### Computed change in volume per atom, gap between filled and empty levels, maximum atomic spin moment and distance to the site's neighbours across point defects in crystals that contain titanium

Listed are 8 point defects in crystals that contain titanium together with their change in volume per atom, gap between filled and empty levels, maximum atomic spin moment and distance to the site's neighbours. The numbers come from calculations with r2SCAN, run in the unnamed code.

<table>
<tr><th>crystal</th><th>crystal structure</th><th>defect</th><th>change in volume (%)</th><th>gap between filled and empty levels (eV)</th><th>max. spin moment of an atom (μB)</th><th>mean distance to neighbours (Å)</th></tr>
<tr><td>MgTi2O5</td><td>Cmcm</td><td>V-doped, cell of 48 atoms</td><td>-0.3</td><td>1.205</td><td>0.8</td><td>1.9577</td></tr>
<tr><td>CaTiGeO5</td><td>C2/c</td><td>V-doped, cell of 32 atoms</td><td>-1.0</td><td>1.167</td><td>0.8</td><td>1.9481</td></tr>
<tr><td>La2Ti2O7</td><td>Cmc2_1</td><td>Fe-doped, cell of 44 atoms</td><td>-0.7</td><td>1.054</td><td>3.0</td><td>1.9184</td></tr>
<tr><td>CaTiO3</td><td>Pnma</td><td>P-doped, cell of 40 atoms</td><td>5.1</td><td>0.690</td><td>0.4</td><td>2.3057</td></tr>
<tr><td>ZrHfTi2O8</td><td>Cmm2</td><td>Bi-doped, cell of 48 atoms</td><td>1.4</td><td>0.210</td><td>0.1</td><td>2.1899</td></tr>
<tr><td>SrTiO3</td><td>Amm2</td><td>Bi-doped, cell of 30 atoms</td><td>6.1</td><td>0.141</td><td>0.1</td><td>2.1426</td></tr>
<tr><td>TiO2</td><td>Pnma</td><td>6.25% Sb</td><td>1.4</td><td>0.044</td><td>0.2</td><td>1.9934</td></tr>
<tr><td>Ba2ZrTiO6</td><td>Pmm2</td><td>In-doped, cell of 40 atoms</td><td>1.8</td><td>0.000</td><td>0.1</td><td>2.1638</td></tr>
</table>

By and large, the distance to the site's neighbours and the change in volume per atom rise together here: where the distance to the site's neighbours is larger, the change in volume per atom is usually larger too. There are exceptions, Bi-doped ZrHfTi2O8 among them. Its distance to the site's neighbours (2.1899 Å) is larger than that of Bi-doped SrTiO3 (2.1426 Å), while its change in volume per atom (1.4 %) is smaller than that of Bi-doped SrTiO3 (6.1 %).